## Density of states near the Fermi level and mean nearest-neighbour distance of crystals of space group P3m1 that contain arsenic

For 10 crystals of space group P3m1 that contain arsenic, the density of states near the Fermi level and mean nearest-neighbour distance were calculated with SCAN. The program used was VASP. The table below shows the results. The column with the mean atomic mass was not calculated. It is obtained from the formula of each crystal.

| crystal | DOS within 0.2 eV of the Fermi level (states/eV per atom) | mean nearest-neighbour distance (Å) | mean atomic mass (u) |
|---|---|---|---|
| Ga2AsN | 0.121 | 2.0913 | 57.1 |
| In3AsPN | 0.104 | 2.3697 | 77.4 |
| W4MoAs4C | 0.379 | 2.4456 | 114.3 |
| Cr4MoAs4C | 0.501 | 2.3285 | 61.6 |
| MgSnAs2 | 0.070 | 2.5816 | 73.2 |
| MgGeAs2 | 0.192 | 2.4444 | 61.7 |
| AlFeAsN | 0.506 | 2.0339 | 42.9 |
| MgPbAs2 | 0.092 | 2.6218 | 95.3 |
| MgSiAs2 | 0.136 | 2.3735 | 50.6 |
| AlGaAsN | 0.112 | 2.0568 | 46.4 |

As a rule of thumb for this table, the higher the mean atomic mass, the larger the mean nearest-neighbour distance. Not every pair of crystals follows it. In3AsPN and MgGeAs2 do not follow this tendency. In3AsPN has the higher mean atomic mass (77.4 u against 61.7 u), but its mean nearest-neighbour distance is smaller (2.3697 Å against 2.4444 Å). Consider the series MgSiAs2 2.3735 Å, MgGeAs2 2.4444 Å, MgSnAs2 2.5816 Å, MgPbAs2 2.6218 Å. One element is replaced by the next one down the same group, and each time the mean nearest-neighbour distance increases.